### Density of states near the Fermi level, defect formation energy, outward shift of the neighbours and maximum shift of a host atom calculated for point defects in crystals that contain nitrogen

The density of states near the Fermi level, defect formation energy, outward shift of the neighbours and maximum shift of a host atom shown here were obtained from LDA calculations in VASP for 10 point defects in crystals that contain nitrogen.

| crystal | crystal structure | defect | DOS within 0.4 eV of the Fermi level (states/eV per atom) | defect formation energy (eV) | mean outward shift of neighbours (Å) | max. shift of a host atom (Å) |
|---|---|---|---|---|---|---|
| Ta2NbN3 | P-6 | Ta-on-Nb antisite, cell of 36 atoms | 0.114 | 0.01 | −0.01 | 0.0 |
| Al5BP2N4 | P3m1 | Al-on-P antisite (3-fold site), cell of 36 atoms | 0.126 | 2.47 | 0.10 | 0.2 |
| In3As2N | P3m1 | N-on-As antisite (site 2 of 2), cell of 24 atoms | 0.150 | 0.44 | −0.33 | 0.3 |
| Ti2CN | R-3m | Ti vacancy, cell of 27 atoms | 0.216 | 6.44 | 0.07 | 0.1 |
| ScN | rock salt | Sc vacancy, cell of 31 atoms | 0.254 | 5.34 | 0.12 | 0.1 |
| HfTaCN | R3m | C-on-N antisite, cell of 28 atoms | 0.270 | 1.82 | −0.03 | 0.0 |
| Li6FeNiN4 | I222 | Li vacancy (next to 4 N), cell of 23 atoms | 0.301 | 1.20 | 0.08 | 0.3 |
| ZrHfCN | P3m1 | Hf vacancy, cell of 35 atoms | 0.321 | 7.03 | 0.12 | 0.1 |
| TiMoN2 | P-6m2 | N vacancy, cell of 35 atoms | 0.422 | 4.14 | 0.01 | 0.0 |
| VW2N3 | R32 | W-on-V antisite, cell of 24 atoms | 0.496 | 2.84 | 0.03 | 0.0 |

The Hf vacancy in ZrHfCN had the highest defect formation energy of all the crystals, 7.03 eV, whereas the defect formation energy of the Ta-on-Nb antisite in Ta2NbN3 was the lowest, 0.01 eV. When the crystals were compared, those with a larger outward shift of the neighbours mostly also had a higher defect formation energy. The Li vacancy in Li6FeNiN4 and the N vacancy in TiMoN2 went against this. With 0.08 Å, the Li vacancy in Li6FeNiN4 had a larger outward shift of the neighbours than the N vacancy in TiMoN2, which had 0.01 Å. Even so, the defect formation energy of the Li vacancy in Li6FeNiN4, 1.20 eV, was lower than that of the N vacancy in TiMoN2, 4.14 eV. A second departure from the tendency appeared for the Al-on-P antisite in Al5BP2N4 against the Ti vacancy in Ti2CN. The larger outward shift of the neighbours belonged to the Al-on-P antisite in Al5BP2N4 (0.10 Å, compared with 0.07 Å for the Ti vacancy in Ti2CN), but the defect formation energy we calculated for the Al-on-P antisite in Al5BP2N4 (2.47 eV) is lower than that for the Ti vacancy in Ti2CN (6.44 eV). The mean defect formation energy was 5.10 eV for the 3 crystals that contain carbon and 2.35 eV for the remaining ones. The defects were neutral, and their energies were taken for atoms exchanged with the pure elements.